## Table of Young's modulus, density and mean nearest-neighbour distance for crystals of space group Pm-3m

For 12 crystals of space group Pm-3m, the Young's modulus, density and mean nearest-neighbour distance were calculated with PBEsol, using VASP 6.6.1, and are given below. No calculation was needed for the mean atomic mass, which followed from the formula.

```
crystal   Young's modulus (GPa)  density (g/cm³)  mean atomic mass (u)  mean nearest-neighbour distance (Å)
Al4PN3                    370.9              3.6                  22.6                               2.1831
ZrTi3C4                   435.7              5.5                  35.4                               2.2031
Lu3GaN4                   333.7             10.9                  81.3                               2.3125
Ca3AsN                    129.9              3.3                  41.8                               2.5504
CaMg3S4                   120.8              2.7                  30.2                               2.6589
Cu3AgBr4                   37.7              6.5                  77.3                               2.6965
Ba3SrO4                   105.9              5.9                  70.5                               2.7067
Mg8SiGe3                  102.5              2.9                  36.7                               2.7460
La4AsN3                   148.4              6.6                  84.1                               2.7600
Mg8SiPb3                   65.1              4.7                  70.3                               2.8448
KLi3I4                     25.8              3.8                  70.9                               3.1517
RbK3I4                     15.1              3.3                  88.8                               3.5483
```

In most cases, a larger mean nearest-neighbour distance went with a lower Young's modulus. One counterexample was La4AsN3, whose mean nearest-neighbour distance of 2.7600 Å was larger than that of Cu3AgBr4, at 2.6965 Å. Its Young's modulus, 148.4 GPa, was nevertheless higher than the 37.7 GPa found for Cu3AgBr4. The 4 crystals that contain nitrogen had a mean Young's modulus of 245.7 GPa, the others one of 113.6 GPa.